The table lists the density and band gap of 11 crystals of space group P3m1 that contain nitrogen, all calculated with PBEsol in the unnamed plane-wave code.

```
crystal    density (g/cm³)  band gap (eV)
GaIn3N4              6.755           0.00
GaIn7N8              6.861           0.00
Ga2SbN               6.165           0.00
AlIn7N8              6.636           0.11
GaInN2               6.590           0.31
Ga3InN4              6.382           0.68
Ga7InN8              6.266           1.43
AlGa7N8              5.780           2.14
Al7GaN8              3.637           3.77
ScAl7N8              3.299           3.93
ScAl15N16            3.275           4.02
```

Of all entries, GaIn7N8 has the highest density, 6.861 g/cm³, and ScAl15N16 the lowest, 3.275 g/cm³. Crystals with a larger band gap mostly have a lower density. Compare GaInN2 and Ga2SbN: the band gap is 0.31 eV for GaInN2 and 0.00 eV for Ga2SbN, while the density is 6.590 g/cm³ and 6.165 g/cm³. Against the tendency, the density of GaInN2 is higher. The 6 crystals that contain indium have a mean density of 6.582 g/cm³, the others one of 4.431 g/cm³.